This table lists the Debye temperature, elastic constant C11, density and lattice parameter a of 16 crystals with the antifluorite structure, calculated with PET-OMAD-S in UPET.

```
crystal,elastic Debye temperature (K),C11 (GPa),density (g/cm³),a (Å)
In2Au,144.6,85.3,10.13,6.5391
Al2Pt,307.9,181.5,8.07,5.8952
Ga2Pd,205.4,121.2,7.95,5.9002
Cd2Si,184.1,83.5,6.52,6.3630
Zn2Si,175.1,93.0,5.36,5.8156
Al2Cu,475.6,159.1,4.15,5.7281
Li2Te,246.1,43.8,3.51,6.4475
Rb2S,156.3,31.7,2.98,7.6730
Ca2Ge,270.5,66.5,2.82,7.1121
Na2Se,254.7,42.2,2.66,6.7826
K2O,271.4,63.1,2.46,6.3323
Na2O,479.4,105.7,2.42,5.5406
Li2O,948.1,203.7,2.07,4.5793
Mg2Si,535.7,107.3,2.02,6.3224
K2S,247.5,35.7,1.86,7.3344
Li2S,571.0,78.8,1.69,5.6521
```

Values of the elastic constant C11 lie between 31.7 GPa, for Rb2S, and 203.7 GPa, for Li2O. The elastic constant C11 and the lattice parameter a broadly move in opposite directions: where the elastic constant C11 is higher, the lattice parameter a is usually smaller.

The tendency does not hold for Mg2Si and Li2S. Although the elastic constant C11 of Mg2Si is higher (107.3 GPa compared with 78.8 GPa), its lattice parameter a, 6.3224 Å, is larger than that of Li2S, 5.6521 Å. A second departure from the tendency appears in the comparison of Al2Pt with Na2O. Here Al2Pt has the higher elastic constant C11 (181.5 GPa versus 105.7 GPa), whereas its lattice parameter a, 5.8952 Å, is larger than the 5.5406 Å computed for Na2O. The elastic constant C11 falls steadily down the group in the series Li2O 203.7 GPa, Na2O 105.7 GPa, K2O 63.1 GPa.